**Outward shift of the neighbours and density of states near the Fermi level in point defects in crystals that contain titanium**

The table below lists the outward shift of the neighbours and density of states near the Fermi level of 12 point defects in crystals that contain titanium. I calculated all values with PBEsol in the unnamed code.

| crystal | crystal structure | defect | mean outward shift of neighbours (Å) | DOS within 0.4 eV of the Fermi level (states/eV per atom) |
|---|---|---|---|---|
| Hf3Ti3C2N4 | Cm | Ti vacancy (next to 2 C and 4 N), cell of 35 atoms | 0.10 | 0.2 |
| HfTi2CN2 | Imm2 | C vacancy, cell of 29 atoms | 0.10 | 0.4 |
| Ti2CN | R-3m | Ti vacancy, cell of 27 atoms | 0.07 | 0.2 |
| Ti4NbN5 | R-3m | Nb-on-Ti antisite (site 2 of 2), cell of 40 atoms | 0.04 | 0.4 |
| Ti2N | I4_1/amd | N vacancy, cell of 29 atoms | 0.02 | 0.6 |
| Hf2Ti2NbN5 | Imm2 | Hf-on-Nb antisite, cell of 50 atoms | -0.01 | 0.4 |
| Ti3Al8W | Amm2 | W-on-Ti antisite (site 1 of 3), cell of 36 atoms | -0.01 | 0.5 |
| TiVO4 | P-42_1m | V-on-Ti antisite, cell of 24 atoms | -0.03 | 0.4 |
| TiSiGe | P2/c | Si vacancy, cell of 23 atoms | -0.03 | 0.5 |
| Ti5Ir6Mo | Pm | Ir vacancy (site 4 of 6), cell of 23 atoms | -0.04 | 0.7 |
| Ti4Si3Ge | P2/m | Ti vacancy (site 1 of 2), cell of 31 atoms | -0.05 | 0.6 |
| Ti3Sn | Cu3Au type | Ti-on-Sn antisite, cell of 32 atoms | -0.07 | 1.4 |

Crystals with a higher density of states near the Fermi level mostly turn out to have a smaller outward shift of the neighbours. The tendency does not hold for the N vacancy in Ti2N compared with the V-on-Ti antisite in TiVO4. Although the density of states near the Fermi level of the N vacancy in Ti2N is higher (0.6 states/eV per atom against 0.4 states/eV per atom), its outward shift of the neighbours, 0.02 Å, is larger than the -0.03 Å of the V-on-Ti antisite in TiVO4. The 3 crystals that contain carbon average 0.09 Å in outward shift of the neighbours. The remaining ones average -0.02 Å.